This table covers 12 crystals with the Heusler structure. It shows lattice parameter a and longitudinal speed of sound. Each value is a PBE result from GPAW 26.7.0.

```
crystal   a (Å)  longitudinal speed of sound (km/s)
VAlFe2   5.7187                               7.735
NbAlFe2  5.9190                               7.188
NbAlRu2  6.1823                               6.552
TaAlRu2  6.1851                               6.024
NbWMo2   6.3903                               5.770
FeRu2Sn  6.2252                               5.556
LiRu2W   6.0395                               5.361
CuRh2Sn  6.2278                               4.935
LiIn2Rh  6.5259                               4.144
YZn2Cu   6.5329                               3.829
Li2InPb  6.9655                               2.821
RbKAu2   8.2246                               1.921
```

Longitudinal speed of sound spans from 1.921 km/s for RbKAu2 to 7.735 km/s for VAlFe2. So VAlFe2 has the highest longitudinal speed of sound and RbKAu2 the lowest longitudinal speed of sound. In most cases, the longitudinal speed of sound is lower when the lattice parameter a is larger. This is a tendency, not a law. Not every crystal fits. TaAlRu2 has a larger lattice parameter a than LiRu2W (6.1851 Å against 6.0395 Å), but a higher longitudinal speed of sound (6.024 km/s against 5.361 km/s). The 4 crystals that contain aluminium have a mean longitudinal speed of sound of 6.875 km/s. The others average 4.292 km/s.